The following table gives 9 films that contain arsenic together with their electron affinity, band gap and ionisation energy, as obtained from RPBE calculations run in GPAW. Before these calculations, the structures had been relaxed with another method, PBE.

| crystal | crystal structure | film | electron affinity (eV) | band gap (eV) | ionisation energy (eV) |
|---|---|---|---|---|---|
| Al5GaAs4P2(010) | Cm | 6.0 Å | 4.8 | 0.37 | 5.123 |
| Al3AsP2(100) | Pmn2_1 | 5.9 Å | 5.0 | 0.40 | 5.420 |
| Ga2AsN(11-20) | P3m1 | 7.3 Å | 4.3 | 0.61 | 4.901 |
| InAs(10-10) | wurtzite | 11.3 Å | 4.0 | 0.66 | 4.701 |
| AlAs(110) | zinc blende | 10.1 Å | 4.3 | 0.86 | 5.124 |
| Ga3AsP2(010) | Imm2 | 17.8 Å | 4.0 | 1.06 | 5.062 |
| Al2Ga2AsP3(010) | Cm | 5.9 Å | 4.4 | 1.15 | 5.565 |
| GaInAs2(11-20) | P3m1 | 8.4 Å | 3.9 | 1.19 | 5.051 |
| Ga2AsP(110) | Pmc2_1 | 6.9 Å | 3.5 | 1.48 | 5.010 |

A larger band gap and a smaller electron affinity tend to go together in these crystals, even if not every crystal fits the pattern. Not every pair follows this pattern. Compare Al2Ga2AsP3(010) and InAs(10-10): Al2Ga2AsP3(010) has the larger band gap, 1.15 eV to 0.66 eV, and still its electron affinity, 4.4 eV, is larger than the 4.0 eV of InAs(10-10).